Calculations with ABINIT at the G0W0@PBE level have now been completed for 8 crystals of three elements, and the table gives their minimum direct gaps. Before these calculations, all structures were relaxed with PBEsol. The column of mean atomic masses follows from each formula and needs no calculation.

```
crystal,structure,mean atomic mass (u),minimum direct gap (eV)
CsRbCl2,P4/mmm,72.3,7.602
ZnWO4,F-43m,52.2,6.954
Al2InN3,P-3m1,35.1,3.987
BaTiO3,Pm,46.6,3.731
CdHF,half-Heusler,44.1,3.700
NbInO4,P-4m2,45.3,3.393
CsGeCl3,R3m,62.4,2.506
RbAgS,P4/nmm,75.1,1.482
```

As far as this table goes, knowing the mean atomic mass says little about the minimum direct gap. Among these crystals, CsRbCl2 has the largest minimum direct gap (7.602 eV) and RbAgS the smallest (1.482 eV).